## Results for crystals of two elements: volumes per atom

Calculated values of volumes per atom follow for 16 crystals of two elements. Method: revPBE+D3(BJ). Program: the unnamed code. Mean atomic mass is included for reference. It is derived from the formula alone.

| crystal | structure | volume per atom (Å³) | mean atomic mass (u) |
|---|---|---|---|
| AlN | wurtzite | 10.3 | 20.5 |
| TaN | P6/mmm | 11.3 | 97.5 |
| SnO2 | rutile | 12.4 | 50.2 |
| NiPt | P4/mmm | 12.8 | 126.9 |
| TiNi | CsCl type | 12.8 | 53.3 |
| FePt | P4/mmm | 13.4 | 125.5 |
| MoP | WC type | 13.8 | 63.5 |
| TaSi2 | P6_422 | 13.9 | 79.0 |
| La2O3 | P-3m1 | 16.3 | 65.2 |
| Nb3Sn | Pm-3n | 17.8 | 99.4 |
| ScAs | rock salt | 19.4 | 59.9 |
| HgS | rock salt | 20.4 | 116.3 |
| NaCl | rock salt | 21.8 | 29.2 |
| SnSb | rock salt | 27.8 | 120.2 |
| RbCl | rock salt | 36.9 | 60.5 |
| KI | rock salt | 43.6 | 83.0 |

The mean atomic mass does not follow the volume per atom in any clear way in this set. The volume per atom of KI is the largest in the set (43.6 Å³). The volume per atom of AlN is the smallest (10.3 Å³).